## Computed defect formation energy and maximum shift of a host atom for point defects in crystals that contain palladium

The table below lists the defect formation energy and maximum shift of a host atom of 12 point defects in crystals that contain palladium, all calculated with PBEsol in VASP.

```
crystal    crystal structure                                                                        defect  defect formation energy (eV)  max. shift of a host atom (Å)
Pd                       fcc                                             Pd interstitial, cell of 28 atoms                          6.63                           0.37
PdPt                  P4/mmm  Pd-on-Pt antisite, −0.5% biaxial strain in the (001) plane, cell of 32 atoms                         −0.02                           0.01
Cu3Pd                 P4/mmm           Pd vacancy, −2% biaxial strain in the (001) plane, cell of 31 atoms                          1.77                           0.09
SrPd3O4                Pm-3n                                           Sr-on-Pd antisite, cell of 32 atoms                         −2.73                           0.23
EuAl9CoPd              P-6m2                                             Pd interstitial, cell of 25 atoms                         −0.61                           0.61
FePdSi4                 R-3m                                           Pd-on-Fe antisite, cell of 24 atoms                          0.71                           0.16
PdSi                    Pnma                                           Si-on-Pd antisite, cell of 32 atoms                          1.55                           0.13
CoPdO2                  R-3m                                                  Pd vacancy, cell of 27 atoms                          1.61                           0.02
InPd5As               P4/mmm                                           Pd-on-As antisite, cell of 28 atoms                          3.49                           0.08
PdPtTe2                P-3m1                                           Te-on-Pt antisite, cell of 36 atoms                          1.87                           0.22
Pd3Pb2S2                R-3m                                    Pb vacancy (8-fold site), cell of 27 atoms                          1.86                           0.04
AuPd                    R-3m                                                  Au vacancy, cell of 31 atoms                          1.36                           0.07
```

The defect formation energy was highest for the Pd interstitial in Pd (6.63 eV) and lowest for the Sr-on-Pd antisite in SrPd3O4 (−2.73 eV). Comparing the defect formation energy with the maximum shift of a host atom gave no clear pattern for this set. Each defect was neutral, and its energy referred to exchange of atoms with the pure elements.